Calculations with mBJ in VASP gave the effective hole mass and band gap for 15 crystals that contain oxygen, which are tabulated below. The calculations were carried out on structures relaxed with r2SCAN.

| crystal | hole mass (mₑ) | band gap (eV) |
|---|---|---|
| ZnSnO2 (I-42d) | 1.724 | 0.639 |
| Sr2NbAlO6 (P4/mmm) | 1.458 | 1.267 |
| Ti2SnPbO6 (P4/mmm) | 0.446 | 1.482 |
| LaSc2SbO6 (R32) | 1.624 | 1.645 |
| LiNbO2 (P6_3/mmc) | 0.785 | 1.889 |
| Ge3PbO8 (C2/m) | 1.829 | 1.903 |
| CaTi2PbO6 (P4/mmm) | 0.572 | 2.264 |
| Sr3HfTiO7 (I4mm) | 1.666 | 2.876 |
| Mg4Cd3O7 (Imm2) | 1.806 | 2.977 |
| Mg3Zn5O8 (Pm) | 1.305 | 3.095 |
| LaTaPb2O6 (C2/m) | 1.024 | 3.121 |
| Ca3HfTi2O9 (P-3m1) | 1.549 | 3.427 |
| CsIO3 (R3m) | 1.201 | 3.960 |
| Si2GeSnO8 (P-1) | 1.647 | 4.198 |
| Sr3As2O8 (R-3m) | 2.954 | 6.208 |

The largest effective hole mass in the table was found for Sr3As2O8, at 2.954 mₑ, and the smallest for Ti2SnPbO6, at 0.446 mₑ. The values gave no indication of a clear link between the effective hole mass and the band gap. For the 3 crystals that contain strontium, the mean effective hole mass came to 2.026 mₑ. For the remaining crystals it came to 1.293 mₑ.